Vanadium-doped crystals and their calculated maximum atomic spin moment, distance to the site's neighbours and maximum gap near the Fermi level

Below are calculated values of the maximum atomic spin moment, distance to the site's neighbours and maximum gap near the Fermi level for 19 vanadium-doped crystals, obtained with r2SCAN in the unnamed code.

```
crystal     crystal structure                     defect  max. spin moment of an atom (μB)  mean distance to neighbours (Å)  max. gap near the Fermi level (eV)
MgZnW2O8                   P2  V-doped, cell of 48 atoms                               0.2                            1.921                               2.945
AgMo2BiO8                 I-4  V-doped, cell of 24 atoms                               0.2                            1.732                               2.441
Mg3WN4                 Pmn2_1  V-doped, cell of 32 atoms                               0.2                            1.810                               3.204
MgMoO4                   C2/m  V-doped, cell of 24 atoms                               0.4                            1.715                               3.195
Ba2ZrTiO6               Fm-3m  V-doped, cell of 40 atoms                               0.7                            2.013                               1.756
BaSrZrTiO6             P4_2/m  V-doped, cell of 40 atoms                               0.7                            1.975                               1.146
PbTiO3                   P4mm  V-doped, cell of 40 atoms                               0.8                            1.904                               1.239
TiZnO3                    R-3  V-doped, cell of 40 atoms                               0.8                            1.951                               2.275
MgCdSn2O6                  R3  V-doped, cell of 40 atoms                               0.8                            1.973                               1.782
Si2N2O                 Cmc2_1  V-doped, cell of 40 atoms                               0.8                            1.834                               1.603
Ge3N4                    P31c  V-doped, cell of 28 atoms                               0.8                            1.858                               1.325
SiO2                   rutile  V-doped, cell of 48 atoms                               0.9                            1.881                               1.337
Zr2HfTiO8               I-42m  V-doped, cell of 60 atoms                               0.9                            2.106                               1.350
GaN               zinc blende  V-doped, cell of 32 atoms                               1.6                            1.974                               1.783
NiO                      R-3m  V-doped, cell of 52 atoms                               2.3                            2.118                               2.137
PbSe                rock salt  V-doped, cell of 32 atoms                               2.7                            2.826                               0.306
GeTe                      R3m  V-doped, cell of 32 atoms                               2.7                            2.939                               0.614
CdTe                   P3_121  V-doped, cell of 24 atoms                               2.8                            2.898                               0.787
GaCuSe2                 I-42d  V-doped, cell of 40 atoms                               2.8                            2.515                               0.379
```

On the whole, crystals with a larger maximum atomic spin moment tend to have a smaller maximum gap near the Fermi level, although the trend is not without exceptions. V-doped NiO and V-doped BaSrZrTiO6 go against this tendency: with a maximum atomic spin moment of 2.3 μB, V-doped NiO exceeds V-doped BaSrZrTiO6 (0.7 μB) in this respect, yet its maximum gap near the Fermi level, 2.137 eV, is larger than that of V-doped BaSrZrTiO6, 1.146 eV. The same holds for V-doped GaN relative to V-doped PbTiO3, where the maximum atomic spin moment is larger for V-doped GaN (1.6 μB versus 0.8 μB) while the maximum gap near the Fermi level is larger for V-doped GaN, at 1.783 eV against 1.239 eV.